The table lists the formation energy and mean nearest-neighbour distance of 13 crystals of space group R3m, calculated with PET-OMAD-S in UPET 0.3.1.

```json
[
  {"crystal": "MgHgTe2", "formation energy (eV/atom)": -0.47, "mean nearest-neighbour distance (Å)": 2.797},
  {"crystal": "Cu3AgPt", "formation energy (eV/atom)": 0.00, "mean nearest-neighbour distance (Å)": 2.587},
  {"crystal": "Li2Pd", "formation energy (eV/atom)": -0.27, "mean nearest-neighbour distance (Å)": 2.560},
  {"crystal": "Ga7Sb4As3", "formation energy (eV/atom)": -0.18, "mean nearest-neighbour distance (Å)": 2.523},
  {"crystal": "GaSbAsP", "formation energy (eV/atom)": 0.05, "mean nearest-neighbour distance (Å)": 2.468},
  {"crystal": "Ga2SbP", "formation energy (eV/atom)": -0.19, "mean nearest-neighbour distance (Å)": 2.429},
  {"crystal": "MgRuAs2", "formation energy (eV/atom)": 0.11, "mean nearest-neighbour distance (Å)": 2.404},
  {"crystal": "BeGeAs2", "formation energy (eV/atom)": -0.12, "mean nearest-neighbour distance (Å)": 2.296},
  {"crystal": "WMoN", "formation energy (eV/atom)": -0.39, "mean nearest-neighbour distance (Å)": 2.142},
  {"crystal": "InB3P4", "formation energy (eV/atom)": -0.16, "mean nearest-neighbour distance (Å)": 2.036},
  {"crystal": "Si2GeC", "formation energy (eV/atom)": 0.29, "mean nearest-neighbour distance (Å)": 2.031},
  {"crystal": "Al2In3N5", "formation energy (eV/atom)": -0.50, "mean nearest-neighbour distance (Å)": 1.992},
  {"crystal": "Al2GaInBN5", "formation energy (eV/atom)": -0.68, "mean nearest-neighbour distance (Å)": 1.823}
]
```

Of the crystals in the table, Si2GeC has the highest formation energy (0.29 eV/atom) and Al2GaInBN5 has the lowest formation energy (-0.68 eV/atom). No clear connection between the formation energy and the mean nearest-neighbour distance can be read from this table. Averaged over the 3 crystals that contain nitrogen, the formation energy comes to -0.52 eV/atom, compared with -0.09 eV/atom for the rest.